This section reports band gaps of 10 crystals that contain oxygen, computed with PW91 in FLEUR MaX-R8.1. The calculations were performed on structures previously relaxed with PBE. The mean atomic mass requires no calculation beyond the formula of each crystal.

| crystal | structure | band gap (eV) | mean atomic mass (u) |
|---|---|---|---|
| La3Sn2N3O4 | Immm | 1.13 | 63 |
| SrVO3 | cubic perovskite | 0.00 | 37 |
| SiGe3O8 | Immm | 2.07 | 31 |
| Ti2O | CdI2 type | 0.00 | 37 |
| ZnO | rock salt | 0.76 | 41 |
| NiO | P4_2/mmc | 0.00 | 37 |
| CuO | P4_2/mmc | 0.00 | 40 |
| BiFeO3 | cubic perovskite | 0.00 | 63 |
| Ba4ZrHfSn2O12 | I4/mmm | 1.96 | 62 |
| YBi2BrO4 | P4/mmm | 1.39 | 81 |

Within this set, the band gap does not follow the mean atomic mass in any evident way. With almost equal mean atomic masses, 63 u for BiFeO3 and 62 u for Ba4ZrHfSn2O12, the two crystals differ clearly in band gap, at 0.00 eV and 1.96 eV.

With PW91, calculated band gaps are typically smaller than measured ones. Calculations of this type do not show that all of these crystals can be made. Some have not been made and exist only on paper.